# Films that contain rhodium compared by density of states near the Fermi level, surface energy and work function

The table lists 9 films that contain rhodium with their density of states near the Fermi level, surface energy and work function. We calculate all values with r2SCAN in GPAW 26.7.0.

```
crystal        crystal structure    film  DOS within 0.2 eV of the Fermi level (states/eV per atom)  surface energy (J/m²)  work function (eV)
RhW(100)                    Pmma  11.0 Å                                                       0.77                    2.6                4.83
RhRu2(001)                  C2/m  18.4 Å                                                       1.06                    2.6                4.90
BaRh2As2(101)             I4/mmm  11.5 Å                                                       0.48                    0.8                4.04
LaRhGe3(100)                I4mm   4.4 Å                                                       0.64                    1.1                4.24
RhPb(10-11)               P6/mmm  12.1 Å                                                       0.43                    1.1                4.18
RhB(10-10)             NiAs type  11.6 Å                                                       0.18                    2.5                4.36
YRh2Si2(100)              I4/mmm   6.0 Å                                                       0.56                    2.0                4.22
RhPb2(101)                I4/mcm  11.0 Å                                                       0.59                    0.6                4.05
Al2RhIr(110)              P4/mmm  10.5 Å                                                       0.35                    2.0                5.03
```

Crystals with a larger work function mostly have a higher surface energy as well. RhW(100) has a work function of 4.83 eV and a surface energy of 2.6 J/m². Al2RhIr(110) has a larger work function, 5.03 eV. Its surface energy, 2.0 J/m², is nonetheless lower. This pair goes against the trend. LaRhGe3(100) and YRh2Si2(100) match closely in work function, at 4.24 eV and 4.22 eV. In surface energy they differ clearly, with 1.1 J/m² and 2.0 J/m². The work function ranges from 4.04 eV for BaRh2As2(101) to 5.03 eV for Al2RhIr(110).